The minimum direct gap and ionisation energy given here for 10 films with (11-20) faces that contain sulfur come from LDA calculations in PySCF 2.15.1. Structures had been relaxed with PBEsol before these calculations.

```
crystal            crystal structure    film  minimum direct gap (eV)  ionisation energy (eV)
Ge2SnS3(11-20)                  P3m1   5.8 Å                     0.73                    4.90
Pb2SeS(11-20)                   R-3m   4.2 Å                     1.69                    5.03
Cd2SnPb2S5(11-20)                R3m   4.0 Å                     1.81                    5.29
Sn2PbS3(11-20)                 P-3m1   8.2 Å                     0.93                    4.67
In2CS(11-20)                    P3m1   7.6 Å                     0.51                    5.30
Cd2SeS(11-20)                   P3m1   8.4 Å                     1.64                    6.08
CdHgTeS(11-20)                   R3m   6.6 Å                     0.97                    5.43
Hg5Se4S(11-20)                   R3m   4.3 Å                     1.13                    5.57
SnPbSeS(11-20)                   R3m   4.2 Å                     1.38                    4.95
CdS(11-20)                 NiAs type  11.5 Å                     0.96                    6.33
```

Across these crystals, minimum direct gap and ionisation energy vary without a clear connection. The ionisation energy averages 5.78 eV among the 4 crystals that contain cadmium and 5.07 eV among the others. The ionisation energy ranges from 4.67 eV for Sn2PbS3(11-20) to 6.33 eV for CdS(11-20).